Calculated gap between filled and empty levels and substitution energy of hafnium-doped crystals

The table lists gap between filled and empty levels and substitution energy for 8 hafnium-doped crystals. All values were calculated with r2SCAN+D3(BJ)-ATM in the unnamed plane-wave code.

| crystal | crystal structure | defect | gap between filled and empty levels (eV) | substitution energy (eV) |
|---|---|---|---|---|
| BaSrZr2O6 | I-42m | Hf-doped, cell of 40 atoms | 4.119 | -0.281 |
| CuInS2 | I-42d | Hf-doped, cell of 32 atoms | 0.000 | -0.806 |
| TiS2 | CdI2 type | Hf-doped, cell of 27 atoms | 0.265 | -0.714 |
| ScPtSb | half-Heusler | Hf-doped, cell of 48 atoms | 0.000 | 1.587 |
| ZrO2 | rutile | Hf-doped, cell of 24 atoms | 4.183 | -0.224 |
| ScTaO4 | Pnc2 | Hf-doped, cell of 24 atoms | 0.000 | 1.421 |
| CaF2 | fluorite | Hf-doped, cell of 24 atoms | 0.279 | 5.475 |
| MgO | rock salt | Hf-doped, cell of 54 atoms | 0.000 | 5.067 |

Split by whether they contain oxygen, the crystals differ in mean gap between filled and empty levels: 2.075 eV for those 4, 0.136 eV for the others. Across these crystals, knowing the substitution energy says little about the gap between filled and empty levels.

These are neutral defects, and their energies take the pure elements as the source and sink of atoms.